For 7 films with (111) faces that contain iron, I give the maximum atomic spin moment, density of states near the Fermi level and work function below. These are calculated values, obtained with PBEsol as implemented in SIESTA 5.4.2. All calculations start from structures relaxed with PBE.

| crystal | crystal structure | film | max. spin moment of an atom (μB) | DOS within 0.2 eV of the Fermi level (states/eV per atom) | work function (eV) |
|---|---|---|---|---|---|
| Mn3Fe3Pt2(111) | – | 9 Å, Mn at the surface | 3.739 | 1.1 | 4.6 |
| FeNi6Pt(111) | – | 8 Å, Fe at the surface | 3.070 | 1.4 | 4.8 |
| Fe(111) | bcc | 4.9 Å | 3.035 | 1.1 | 3.6 |
| FeNi3(111) | Cu3Au type | 6.1 Å | 2.983 | 0.9 | 5.0 |
| Fe3Pt(111) | Cu3Au type | 6.5 Å | 2.956 | 1.3 | 4.8 |
| Fe3Ni3Pt2(111) | – | 9 Å, Ni at the surface | 2.915 | 1.0 | 5.0 |
| Fe3Pt2Os3(111) | – | 9 Å, Os at the surface | 2.569 | 1.1 | 5.6 |

For maximum atomic spin moment, the range runs from 2.569 μB for Fe3Pt2Os3(111) up to 3.739 μB for Mn3Fe3Pt2(111). I see a tendency for a larger work function to go with a smaller maximum atomic spin moment. It is not without exceptions. Mn3Fe3Pt2(111) and Fe(111) do not fit the tendency. With 4.6 eV against 3.6 eV, Mn3Fe3Pt2(111) has the larger work function, while its maximum atomic spin moment of 3.739 μB is larger than the 3.035 μB of Fe(111).